The table lists the formation energies of 6 crystals of space group P4_2/mnm that contain cobalt, calculated with PBE in GPAW. Mean atomic mass comes from the formula, not from the calculations.

| crystal | formation energy (eV/atom) | mean atomic mass (u) |
|---|---|---|
| Al3Co | -0.3885 | 35.0 |
| Zn3Co | -0.0100 | 63.8 |
| CoSn3 | 0.1474 | 103.8 |
| Ga3Co | -0.2678 | 67.0 |
| CoGe3 | 0.1039 | 69.2 |
| In3Co | -0.0340 | 100.8 |

- The formation energy is highest for CoSn3, at 0.1474 eV/atom, and lowest for Al3Co, at -0.3885 eV/atom.
- The mean atomic mass mostly rises with the formation energy: a higher formation energy tends to come with a higher mean atomic mass.
- Compare Zn3Co and Ga3Co: the formation energy is -0.0100 eV/atom against -0.2678 eV/atom, so higher for Zn3Co, but the mean atomic mass of Zn3Co, 63.8 u, is lower than the 67.0 u of Ga3Co.
- For Al3Co -0.3885 eV/atom, Ga3Co -0.2678 eV/atom, In3Co -0.0340 eV/atom, where only one element changes down its group, the formation energy climbs at each step.